**Calculated formation energy and elastic constant C12 for crystals of four elements**

Below, the formation energy and elastic constant C12 are listed for 13 crystals of four elements. These values were obtained from calculations with SevenNet-0 in SevenNet. The mean atomic mass is not a result of the calculations but follows directly from the formula.

```json
[
  {"crystal": "Co3NiSiGe", "structure": "P3m1", "formation energy (eV/atom)": -0.3385, "mean atomic mass (u)": 56, "C12 (GPa)": 209.44},
  {"crystal": "Zr2Ti2VN5", "structure": "R-3m", "formation energy (eV/atom)": -1.5117, "mean atomic mass (u)": 40, "C12 (GPa)": 152.52},
  {"crystal": "Sc2Al3In2N7", "structure": "R3m", "formation energy (eV/atom)": -0.9030, "mean atomic mass (u)": 36, "C12 (GPa)": 148.93},
  {"crystal": "Ce2YScO6", "structure": "P3m1", "formation energy (eV/atom)": -3.3689, "mean atomic mass (u)": 51, "C12 (GPa)": 148.28},
  {"crystal": "In2CuSnO6", "structure": "P-6m2", "formation energy (eV/atom)": -1.2607, "mean atomic mass (u)": 51, "C12 (GPa)": 140.96},
  {"crystal": "ZrHf2NbO8", "structure": "P-42m", "formation energy (eV/atom)": -3.1625, "mean atomic mass (u)": 56, "C12 (GPa)": 128.91},
  {"crystal": "LaSc2AlO6", "structure": "R3", "formation energy (eV/atom)": -3.3254, "mean atomic mass (u)": 35, "C12 (GPa)": 128.38},
  {"crystal": "GaInBi2O6", "structure": "P-6m2", "formation energy (eV/atom)": -1.4430, "mean atomic mass (u)": 70, "C12 (GPa)": 121.47},
  {"crystal": "Sc4Al2CuIr", "structure": "R-3m", "formation energy (eV/atom)": -0.5632, "mean atomic mass (u)": 61, "C12 (GPa)": 76.40},
  {"crystal": "BaNbMnP2", "structure": "I-4m2", "formation energy (eV/atom)": -0.7372, "mean atomic mass (u)": 69, "C12 (GPa)": 49.69},
  {"crystal": "Zn2Cd2TeSe3", "structure": "P3m1", "formation energy (eV/atom)": -0.6061, "mean atomic mass (u)": 90, "C12 (GPa)": 37.10},
  {"crystal": "In2CuPSe2", "structure": "I-4m2", "formation energy (eV/atom)": -0.3803, "mean atomic mass (u)": 80, "C12 (GPa)": 31.42},
  {"crystal": "CaInAsSe", "structure": "R3m", "formation energy (eV/atom)": -0.9212, "mean atomic mass (u)": 77, "C12 (GPa)": 25.32}
]
```

The highest elastic constant C12 in the table is found for Co3NiSiGe (209.44 GPa), and the lowest for CaInAsSe (25.32 GPa). A tendency can be seen for the mean atomic mass to be lower where the elastic constant C12 is higher. Against this tendency, Co3NiSiGe has a higher elastic constant C12 than LaSc2AlO6 (209.44 GPa against 128.38 GPa) and still a higher mean atomic mass (56 u against 35 u). A mean elastic constant C12 of 31.28 GPa is found for the 3 crystals that contain selenium, compared with 130.50 GPa for the rest. These results say nothing about whether each crystal can be made, and some of the crystals exist only on paper.